The table lists the minimum direct gap, electron affinity and ionisation energy of 12 films that contain indium, which we calculate with HSE03 in VASP 6.6.1. Before these calculations, we relax the crystal structures with r2SCAN.

| crystal | crystal structure | film | minimum direct gap (eV) | electron affinity (eV) | ionisation energy (eV) |
|---|---|---|---|---|---|
| Sc5InN6(100) | C2/m | 14.3 Å | 0.99 | 2.777 | 3.8 |
| Sc3InN4(100) | I4/mmm | 11.3 Å | 2.09 | 2.301 | 4.4 |
| GaIn2Sb3(010) | Imm2 | 20.3 Å | 0.65 | 4.029 | 4.7 |
| Al2InSb3(010) | Imm2 | 20.0 Å | 1.53 | 3.992 | 5.0 |
| In5Sb3P2(100) | Imm2 | 8.9 Å | 1.44 | 3.679 | 5.1 |
| GaIn2SbAs2(100) | Imm2 | 6.5 Å | 1.21 | 4.374 | 5.2 |
| InSb(11-20) | wurtzite | 4.6 Å | 1.82 | 3.501 | 5.3 |
| Al2In3As5(11-20) | R3m | 6.3 Å | 1.07 | 4.541 | 5.4 |
| AlGaIn3P5(11-20) | R3m | 8.1 Å | 2.17 | 3.795 | 5.7 |
| CuInS2(110) | I-42d | 5.8 Å | 1.83 | 4.055 | 5.8 |
| Al3GaInP5(11-20) | R3m | 3.9 Å | 2.79 | 3.524 | 6.2 |
| NbInO4(001) | P2/c | 10.3 Å | 3.89 | 3.771 | 7.7 |

Sorting by ionisation energy, we find that the minimum direct gap mostly rises along with it. A comparison of Al2In3As5(11-20) and Sc3InN4(100) runs against this tendency. Al2In3As5(11-20) has the higher ionisation energy of the two (5.4 eV against 4.4 eV), while its minimum direct gap (1.07 eV) is smaller than that of Sc3InN4(100) (2.09 eV). NbInO4(001) gives the highest ionisation energy, 7.7 eV. At the other end, Sc5InN6(100) gives 3.8 eV.